Calculated Fermi velocity and density of states near the Fermi level of crystals of three elements

Listed below are 8 crystals of three elements together with their Fermi velocity and density of states near the Fermi level, as calculated with PBE+D2 in Quantum ESPRESSO 7.5. The crystal structures had been relaxed beforehand with PBE+D3(BJ). Only the mean atomic mass is not a calculated quantity here. It is determined by the chemical formula.

| crystal | structure | mean Fermi velocity (×10⁵ m/s) | DOS within 0.2 eV of the Fermi level (states/eV per atom) | mean atomic mass (u) |
|---|---|---|---|---|
| ZnSiN2 | P-6m2 | 5.090 | 0.3 | 30 |
| CuSnO2 | P4mm | 3.521 | 0.4 | 54 |
| CdSiN2 | P-6m2 | 3.716 | 0.5 | 42 |
| NbSbCl | R3m | 4.325 | 0.5 | 83 |
| MgSiN2 | P-6m2 | 2.050 | 0.6 | 20 |
| VAsBr | P3m1 | 2.109 | 0.7 | 69 |
| NbSeS | R3m | 2.326 | 0.9 | 68 |
| NbSbI | R3m | 2.646 | 1.0 | 114 |

There is a general tendency for the density of states near the Fermi level to be lower where the Fermi velocity is higher. The tendency breaks down for NbSbI and MgSiN2: NbSbI has the higher Fermi velocity of the two (2.646 ×10⁵ m/s against 2.050 ×10⁵ m/s), yet its density of states near the Fermi level (1.0 states/eV per atom) is higher than that of MgSiN2 (0.6 states/eV per atom).